# Computed effective electron mass and band gap for crystals that contain calcium

We report here the effective electron mass and band gap of 6 crystals that contain calcium, as calculated at the AM05 level in Quantum ESPRESSO. All calculations were carried out on structures relaxed beforehand with PBEsol. It should be borne in mind that the mean atomic mass is determined by the formula and not by the calculations.

```
crystal    structure  mean atomic mass (u)  electron mass (mₑ)  band gap (eV)
Ca3P2          P-3m1                  36.4                0.60          0.902
CaZnCdSe3       P3m1                  75.8                0.12          0.963
CaMgTe2         P3m1                  79.9                0.22          2.376
CaPbC2O6         R-3                  36.7                1.20          4.063
CaCO3           R-3c                  20.0                1.82          5.054
CaSO4           Cmcm                  22.7                0.53          6.203
```

Broadly speaking, the mean atomic mass and the effective electron mass move in opposite directions: where the former is higher, the latter is usually smaller. CaPbC2O6 and CaSO4 depart from this pattern: with 36.7 u against 22.7 u, CaPbC2O6 has the higher mean atomic mass, yet its effective electron mass of 1.20 mₑ is larger than the 0.53 mₑ found for CaSO4.